Band gap, mean nearest-neighbour distance and density for a set of crystals of two elements

The values below are calculated, not measured. They give the band gap, mean nearest-neighbour distance and density of 12 crystals of two elements, from r2SCAN+D3(BJ) runs in GPAW. The mean atomic mass comes from the formula alone, not from the calculations.

\begin{tabular}{lrrrr}
\hline
crystal & band gap (eV) & mean nearest-neighbour distance (Å) & density (g/cm³) & mean atomic mass (u) \\
\hline
Mg2Si (antifluorite) & 0.4 & 2.73 & 2.04 & 26 \\
YCl3 (C2/m) & 5.0 & 2.64 & 2.74 & 49 \\
ZrCl3 (P6\_3/mcm) & 0.0 & 2.54 & 3.16 & 49 \\
SiSe2 (Pa-3) & 0.0 & 2.51 & 5.38 & 62 \\
Rb2O (antifluorite) & 1.9 & 2.91 & 4.11 & 62 \\
RuSe4 (C2/m) & 0.0 & 2.42 & 6.55 & 83 \\
BaBr2 (P-62m) & 4.3 & 3.31 & 4.85 & 99 \\
PbBr4 (P-43m) & 0.8 & 2.55 & 4.85 & 105 \\
NbTe2 (CdI2 type) & 0.0 & 2.79 & 7.25 & 116 \\
Te5Se (C2) & 0.4 & 2.73 & 6.09 & 119 \\
HgBr2 (R-3m) & 2.1 & 2.83 & 6.67 & 120 \\
BaI2 (P-62m) & 3.4 & 3.56 & 5.15 & 130 \\
\hline
\end{tabular}

Of all crystals here, NbTe2 has the highest density. Its value is 7.25 g/cm³. The lowest density belongs to Mg2Si, with 2.04 g/cm³. The mean atomic mass and the density tend to rise together. A higher mean atomic mass usually comes with a higher density. RuSe4 and BaI2 are a counterexample. With 130 u against 83 u, BaI2 has the higher mean atomic mass. But its density is lower: 5.15 g/cm³, against 6.55 g/cm³ for RuSe4. Density equals mean atomic mass divided by volume per atom. For BaI2 the mean atomic mass is larger than for RuSe4. But the volume per atom is larger too, 42.061 Å³ against 21.136 Å³. The volume wins, and BaI2 is less dense.